This table covers 6 crystals of space group I4/mmm that contain gold. Their density and volume per atom were calculated with MACE-MPA-0 using MACE. Unlike the other columns, the mean atomic mass requires no calculation beyond the formula.

```
crystal  density (g/cm³)  volume per atom (Å³)  mean atomic mass (u)
Au                17.952                 18.22                   197
Al3Au              6.928                 16.65                    69
YAu2              12.409                 21.54                   161
TiAu2             14.205                 17.22                   147
Au3Pd             16.718                 17.32                   174
AuSn3              9.184                 25.00                   138
```

- A higher density goes, on the whole, with a higher mean atomic mass.
- Compared with YAu2, TiAu2 has a higher density, 14.205 g/cm³ against 12.409 g/cm³. Even so, its mean atomic mass of 147 u is lower than that of YAu2, 161 u.
- That YAu2 is less dense than TiAu2 while having heavier atoms follows from the volumes. Each atom of YAu2 takes up 21.54 Å³, each atom of TiAu2 17.22 Å³, and density is the mean atomic mass divided by this volume.
- Between Al3Au, at 6.928 g/cm³, and Au, at 17.952 g/cm³, lie all other densities of the table.